This table gives formation energy, volume per atom and maximum zone-centre phonon frequency without LO shift for 11 crystals that contain hafnium, all values calculated with PET-MAD-S 1.6 in UPET.

| crystal | formation energy (eV/atom) | volume per atom (Å³) | max. phonon at Γ, no LO shift (cm⁻¹) |
|---|---|---|---|
| HfNb2MoN4 (Pmm2) | -1.2584 | 10.68 | 689.8 |
| Hf3CN2 (P-3m1) | -1.7021 | 11.96 | 584.9 |
| HfSn2N4 (Pm) | -0.4409 | 16.30 | 827.8 |
| Zr4HfTi3Si8 (Pm) | -0.8842 | 16.55 | 419.2 |
| Zr3Hf5Si8 (Pm) | -0.9082 | 17.21 | 412.6 |
| HfNbMo2 (P2/m) | -0.0012 | 17.48 | 216.6 |
| Hf2AlCu (Heusler) | -0.1915 | 17.60 | 310.8 |
| HfAuGe (I4/mmm) | -0.4641 | 18.04 | 216.8 |
| Zr3HfSi4 (Pmm2) | -0.5421 | 18.27 | 356.6 |
| YZrHf2 (P-6m2) | 0.0796 | 24.64 | 154.1 |
| YHf2 (R-3m) | 0.1144 | 25.12 | 134.7 |

Hf3CN2 has the lowest formation energy (-1.7021 eV/atom), and YHf2 the highest (0.1144 eV/atom). Crystals with a higher maximum zone-centre phonon frequency without LO shift generally have a lower formation energy.

Although the maximum zone-centre phonon frequency without LO shift of HfSn2N4 is higher than that of Zr3Hf5Si8 (827.8 cm⁻¹ against 412.6 cm⁻¹), its formation energy is higher (-0.4409 eV/atom against -0.9082 eV/atom). Averaged over the 3 crystals that contain nitrogen, the formation energy is -1.1338 eV/atom, compared with -0.3497 eV/atom for the rest.